**Calculated work function, net spin moment per atom, surface energy and density of states near the Fermi level of films that contain cobalt**

The table lists the work function, net spin moment per atom, surface energy and density of states near the Fermi level of 19 films that contain cobalt. All values were calculated with PBE in Quantum ESPRESSO.

```
crystal	crystal structure	film	work function (eV)	net moment per atom (μB)	surface energy (J/m²)	DOS within 0.2 eV of the Fermi level (states/eV per atom)
Al2CoAg(110)	P4/mmm	8.2 Å	4.694	0.0	1.4	0.51
BaCoNiAs2(100)	I-4m2	4.0 Å	4.248	0.2	0.7	0.74
Fe2Co(010)	Fmmm	10.1 Å	4.888	2.4	2.3	0.75
Fe3Co2(0001)	R-3m	12.3 Å	4.409	2.3	2.6	0.79
VAlCoCu(110)	P4mm	7.8 Å	4.600	0.0	1.8	0.82
BaCo2As2(101)	I4/mmm	11.4 Å	3.968	0.0	0.8	0.84
MnCoSb(110)	half-Heusler	6.2 Å	4.364	1.4	1.4	0.89
MnCoNiPd(110)	Pmm2	6.5 Å	4.694	1.7	1.6	0.95
Fe2CoAu(110)	Pmmm	6.5 Å	4.752	1.9	1.6	0.96
CoNiCuSn(010)	P2_1/m	6.4 Å	4.542	0.4	1.1	0.99
MnCoPd2(110)	Pmmm	6.7 Å	4.674	1.7	1.5	1.00
AlCo(010)	C2/m	5.8 Å	4.661	0.5	2.0	1.02
FeCo2Se4(001)	C2/m	5.4 Å	5.054	0.5	0.6	1.10
Co5Ru(001)	P2/m	18.6 Å	5.011	1.5	2.2	1.17
FeCoN(100)	Pmn2_1	4.2 Å	4.551	1.0	1.6	1.18
FeCo(11-20)	R-3m	6.3 Å	4.247	2.2	2.4	1.28
FeCo3(110)	P4/mmm	3.5 Å	4.559	2.1	2.4	1.30
Co2Rh(11-20)	CdI2 type	6.5 Å	4.413	1.4	2.2	1.30
Co2Ru(0001)	CdI2 type	18.7 Å	4.968	1.1	2.3	1.49
```

Where the surface energy is higher, the net spin moment per atom is mostly larger too. Co2Ru(0001) and Fe2CoAu(110) go against this tendency. Co2Ru(0001) has the higher surface energy, 2.3 J/m² against 1.6 J/m². Yet its net spin moment per atom is smaller, 1.1 μB against 1.9 μB. The mean net spin moment per atom is 0.2 μB for the 3 crystals that contain aluminium. For the rest it is 1.4 μB.